Computed density of states near the Fermi level and work function of selected films that contain strontium

The table below lists the density of states near the Fermi level and work function of 8 films that contain strontium, all calculated with PBEsol in CP2K. Before these calculations, the structures were relaxed using a different method, r2SCAN.

| crystal | crystal structure | film | DOS within 0.2 eV of the Fermi level (states/eV per atom) | work function (eV) |
|---|---|---|---|---|
| SrAuSi3(100) | I4mm | 4.4 Å | 0.53 | 4.246 |
| Sr2AlO4(001) | I4/mmm | 18.7 Å | 1.06 | 4.113 |
| SrCu2Sb2(100) | P4/nmm | 9.0 Å | 0.42 | 4.020 |
| SrCu2As2(100) | I4/mmm | 6.2 Å | 0.38 | 3.851 |
| SrPt2Si(11-20) | P6_222 | 7.2 Å | 0.50 | 3.837 |
| SrPdP(11-20) | P6_3/mmc | 8.2 Å | 0.75 | 3.628 |
| SrHf5(110) | P2/m | 5.6 Å | 1.24 | 2.672 |
| Sr2VO4(001) | I4/mmm | 12.6 Å | 0.36 | 1.839 |

The density of states near the Fermi level ranges from 0.36 states/eV per atom for Sr2VO4(001) up to 1.24 states/eV per atom for SrHf5(110). In this table there is no clear relationship between the work function and the density of states near the Fermi level.